Calculations with PBE+D3 in CP2K 2026.2 provided the Young's modulus, band gap, lattice parameter a and elastic constant C12 for the 7 crystals with the rock-salt structure in the following table.

```
crystal	Young's modulus (GPa)	band gap (eV)	a (Å)	C12 (GPa)
CdO	118.4	0.000	4.77	95
CaO	190.3	3.634	4.80	54
SrO	144.7	3.273	5.17	43
LuS	123.6	0.000	5.34	23
CdS	101.4	0.255	5.46	52
AgCl	24.5	0.816	5.54	40
CdSe	86.7	0.000	5.69	41
```

- Of all entries, CdO has the highest elastic constant C12 (95 GPa) and LuS the lowest (23 GPa).
- Crystals with a higher elastic constant C12 mostly have a smaller lattice parameter a.
- This does not hold for CdSe and LuS. The elastic constant C12 of CdSe is higher (41 GPa against 23 GPa), while its lattice parameter a is larger (5.69 Å against 5.34 Å).
- Replacing one element by the next heavier member of its group lowers the elastic constant C12 each time: CdO 95 GPa, CdS 52 GPa, CdSe 41 GPa.
- A mean elastic constant C12 of 64 GPa holds for the 3 crystals that contain oxygen, against 39 GPa for all others.